Exercise: densities of states at the Fermi level of crystals that contain selenium

This exercise uses calculated data for 13 crystals that contain selenium. The table gives densities of states at the Fermi level, obtained with LDA in GPAW 26.7.0. The crystal structures were relaxed beforehand with PBE+D3(BJ). The calculations do not produce the mean atomic mass. That value is fixed by the composition of each crystal.

```
crystal    structure  mean atomic mass (u)  DOS at the Fermi level (states/eV per atom)
VWSe2S2         P3m1                    76                                         0.65
NbMoSe3S        P3m1                    76                                         0.51
VMoSe3S         P3m1                    69                                         0.51
TaMoSe2S2       P3m1                    83                                         0.50
NbWSe2S2        P3m1                    83                                         0.49
TaWSe2S2        P3m1                    98                                         0.49
Ti2TeSe3        P3m1                    77                                         0.49
GaSe        P6_3/mmc                    74                                         0.38
Ga4Te3Se3         Cm                    90                                         0.28
TiSnSe2S2         Cm                    65                                         0.25
TiSnSe2S2         Pm                    65                                         0.22
PtSeS           P3m1                   102                                         0.19
Sc4Te3Se3         Cm                    80                                         0.16
```

Now we compare the mean atomic mass with the density of states at the Fermi level. In this table, no clear relation between them can be seen. For VWSe2S2 the density of states at the Fermi level is 0.65 states/eV per atom, the highest value in the table. For Sc4Te3Se3 it is 0.16 states/eV per atom, the lowest value. Consider only the 3 crystals that contain tungsten. Their mean density of states at the Fermi level comes to 0.54 states/eV per atom. The remaining crystals give a mean of 0.35 states/eV per atom.